## Calculated maximum atomic spin moments of crystals that contain oxygen

For 11 crystals that contain oxygen we ran BLYP calculations in VASP. The table shows the resulting maximum atomic spin moments. The crystal structures had been relaxed with r2SCAN before these calculations. The mean atomic mass column is not computed by the method. It is fixed by the formula of each crystal. Calculations of this kind do not tell us whether all of these crystals can actually be made. Some of them exist only on paper.

| crystal | mean atomic mass (u) | max. spin moment of an atom (μB) |
|---|---|---|
| Ir3WO8 (Immm) | 74 | 0.00 |
| Hf2VWO8 (Cmmm) | 60 | 2.20 |
| BaHfFe2O6 (P4/mmm) | 52 | 2.31 |
| TiTa2CrO8 (Imm2) | 49 | 2.82 |
| HfTi2WO8 (Cmmm) | 49 | 0.78 |
| TiTaO4 (I4_1md) | 49 | 0.74 |
| BaZrFe2O6 (P4/mmm) | 44 | 2.32 |
| HfTi2MoO8 (Cmmm) | 42 | 1.36 |
| LaAl2RuO6 (R32) | 39 | 3.67 |
| V3WO8 (C2/m) | 39 | 1.52 |
| Ti3WO8 (Immm) | 38 | 0.35 |

In this table there is no clear relation between maximum atomic spin moment and mean atomic mass. Averaged over the 5 crystals that contain tungsten, the maximum atomic spin moment is 0.97 μB, compared with 2.20 μB for the rest.